Crystals that contain nickel: calculated density, volume per atom and density of states near the Fermi level

Listed are 9 crystals that contain nickel with their density, volume per atom and density of states near the Fermi level, as calculated by PBE in the unnamed code. Mean atomic masses are given for reference and were obtained from the formulae, not from the calculations.

| crystal | density (g/cm³) | mean atomic mass (u) | volume per atom (Å³) | DOS within 0.2 eV of the Fermi level (states/eV per atom) |
|---|---|---|---|---|
| Al3NiPt (P3m1) | 7.337 | 66.9 | 15.15 | 0.22 |
| Ni2Pd2Rh3 (R3m) | 11.095 | 91.3 | 13.66 | 1.66 |
| NiMo (P4/mmm) | 9.576 | 77.3 | 13.41 | 1.04 |
| Ni3IrSi2Ge2 (I4mm) | 8.993 | 71.2 | 13.15 | 0.24 |
| Mn3Ni3SbP2 (P-6) | 7.598 | 58.3 | 12.74 | 0.72 |
| Ni2SiGe (P2_1) | 7.276 | 54.5 | 12.44 | 0.39 |
| Mn3Ni3AsP2 (P-6) | 7.392 | 53.1 | 11.93 | 0.68 |
| MnFeNi (I4mm) | 8.356 | 56.5 | 11.23 | 1.38 |
| NiSiC (half-Heusler) | 5.060 | 32.9 | 10.81 | 0.31 |

- Crystals with a higher mean atomic mass tend to have a higher density as well, though not without exceptions.
- An exception is seen for Al3NiPt and MnFeNi: Al3NiPt has the higher mean atomic mass of the two (66.9 u against 56.5 u), yet its density is lower (7.337 g/cm³ against 8.356 g/cm³).
- The volume per atom is 15.15 Å³ for Al3NiPt and 11.23 Å³ for MnFeNi. This difference is why Al3NiPt is less dense although its atoms are heavier: density is mean atomic mass divided by volume per atom.
- Of the crystals listed, Ni2Pd2Rh3 has the highest density, at 11.095 g/cm³, and NiSiC the lowest, at 5.060 g/cm³.